### Films with (001) faces compared by mean nearest-neighbour distance and surface energy

This entry collects calculated values of the mean nearest-neighbour distance and surface energy for 11 films with (001) faces. All calculations were carried out in the chgnet package at the CHGNet 0.3.0 level.

| crystal | crystal structure | film | mean nearest-neighbour distance (Å) | surface energy (J/m²) |
|---|---|---|---|---|
| PbF2(001) | Pnma | 15.7 Å | 2.4184 | 0.16 |
| CaMoO4(001) | I4_1/a | 11.3 Å | 1.9078 | 0.27 |
| Hf2S3O(001) | P2_1 | 13.1 Å | 2.2522 | 0.57 |
| Ti(001) | fcc | 12.3 Å | 2.8179 | 0.81 |
| MnP(001) | Pnma | 11.7 Å | 2.2902 | 0.92 |
| MgSiO3(001) | Pnma | 7.2 Å | 1.8243 | 0.98 |
| RuO2(001) | rutile | 6.2 Å | 1.8694 | 1.12 |
| MoO2(001) | P4_2/mnm | 4.8 Å | 1.9269 | 1.16 |
| TiSi(001) | Pnma | 7.5 Å | 2.4539 | 1.50 |
| MgTa2O6(001) | P4_2/mnm | 13.8 Å | 1.9392 | 1.59 |
| Nb(001) | bcc | 8.2 Å | 2.8212 | 1.96 |

Within this table, the surface energy and the mean nearest-neighbour distance show no clear relation to each other. Of all entries, the surface energy is highest for Nb(001) and lowest for PbF2(001), the values being 1.96 J/m² and 0.16 J/m² respectively.